# Maximum gap near the Fermi level, distance to the site's neighbours and change in volume per atom across aluminium-doped crystals

Calculations with PBE in CP2K gave the maximum gap near the Fermi level, distance to the site's neighbours and change in volume per atom listed here. The table holds 8 aluminium-doped crystals.

| crystal | crystal structure | defect | max. gap near the Fermi level (eV) | mean distance to neighbours (Å) | change in volume (%) |
|---|---|---|---|---|---|
| LuSc2F9 | Cmmm | Al-doped, cell of 24 atoms | 5.9 | 1.867 | -5.27 |
| ScZnInO4 | R3m | Al-doped, cell of 28 atoms | 1.8 | 2.041 | -3.12 |
| Ge3N4 | P6_3/m | Al-doped, cell of 28 atoms | 1.9 | 1.863 | 0.14 |
| SiGe | R3m | Al-doped, +0.5% biaxial strain in the (0001) plane, cell of 32 atoms | 0.4 | 2.442 | 0.43 |
| Si3Ge | Pm | Al-doped, cell of 24 atoms | 0.4 | 2.443 | 0.57 |
| Si2Ge | P3m1 | Al-doped, cell of 24 atoms | 0.4 | 2.439 | 0.58 |
| SiGeO4 | Cmmm | Al-doped, +1% biaxial strain in the (001) plane, cell of 24 atoms | 2.5 | 1.893 | 1.13 |
| HfSiO4 | F-43m | Al-doped, cell of 24 atoms | 5.5 | 1.755 | 2.77 |

Maximum gap near the Fermi level and distance to the site's neighbours tend to move in opposite directions. Where the maximum gap near the Fermi level is larger, the distance to the site's neighbours is usually smaller. Al-doped LuSc2F9 and Al-doped Ge3N4 are one exception. The maximum gap near the Fermi level of Al-doped LuSc2F9 is larger (5.9 eV against 1.9 eV). But its distance to the site's neighbours is larger (1.867 Å against 1.863 Å). Split the table in two. The 5 crystals that contain germanium have a mean maximum gap near the Fermi level of 1.1 eV. The rest have a mean of 4.4 eV.